We calculated the maximum gap near the Fermi level, distance to the site's neighbours and change in volume per atom of 13 gallium-doped crystals with PBEsol as implemented in the unnamed plane-wave code, and the table that follows reports the values obtained.

```
crystal    crystal structure                      defect  max. gap near the Fermi level (eV)  mean distance to neighbours (Å)  change in volume (%)
In2S3                   R-3c  Ga-doped, cell of 30 atoms                                 0.4                            2.496                  -1.6
MgSnAsP           I2_12_12_1  Ga-doped, cell of 32 atoms                                 0.9                            2.416                  -1.4
AlBiO3                   R3c  Ga-doped, cell of 40 atoms                                 2.8                            1.980                   1.1
ZnSiN2                 I-42d  Ga-doped, cell of 40 atoms                                 3.1                            1.993                   0.7
Zn4SeS3                P-43m  Ga-doped, cell of 32 atoms                                 1.4                            2.467                   1.3
SiGeO4                    C2  Ga-doped, cell of 36 atoms                                 3.8                            1.818                   2.1
Si5GeN8                  I-4  Ga-doped, cell of 56 atoms                                 3.4                            1.916                   1.0
ScZn3AlO6                R3m  Ga-doped, cell of 44 atoms                                 1.9                            1.894                   0.6
Mg2SiO4                P-3m1  Ga-doped, cell of 42 atoms                                 4.4                            1.855                   1.2
AlN                 wurtzite  Ga-doped, cell of 72 atoms                                 4.0                            1.942                   0.2
Ca2SiO4               I4/mmm  Ga-doped, cell of 35 atoms                                 4.4                            1.930                   3.1
Cd2AsP3                   C2  Ga-doped, cell of 24 atoms                                 0.3                            2.542                  -0.9
HfSn3SeS7                R3m  Ga-doped, cell of 48 atoms                                 0.4                            2.510                  -1.2
```

Within the table, Ga-doped Cd2AsP3 has the largest distance to the site's neighbours, at 2.542 Å, while Ga-doped SiGeO4 has the smallest, at 1.818 Å. A general tendency emerges from the data, in that a smaller maximum gap near the Fermi level is usually found in crystals with a larger distance to the site's neighbours. Not all crystals follow the trend, as Ga-doped AlN and Ga-doped ScZn3AlO6 show. The distance to the site's neighbours is larger for Ga-doped AlN (1.942 Å versus 1.894 Å), but the maximum gap near the Fermi level of Ga-doped AlN, 4.0 eV, is larger than that of Ga-doped ScZn3AlO6, 1.9 eV. A second departure from this tendency appears for Ga-doped Ca2SiO4 and Ga-doped SiGeO4: although Ga-doped Ca2SiO4 has the larger distance to the site's neighbours (1.930 Å against 1.818 Å), its maximum gap near the Fermi level of 4.4 eV is larger than the 3.8 eV found for Ga-doped SiGeO4. For the 3 crystals that contain sulfur, the mean distance to the site's neighbours is 2.491 Å, and for all other crystals in the table it is 2.029 Å.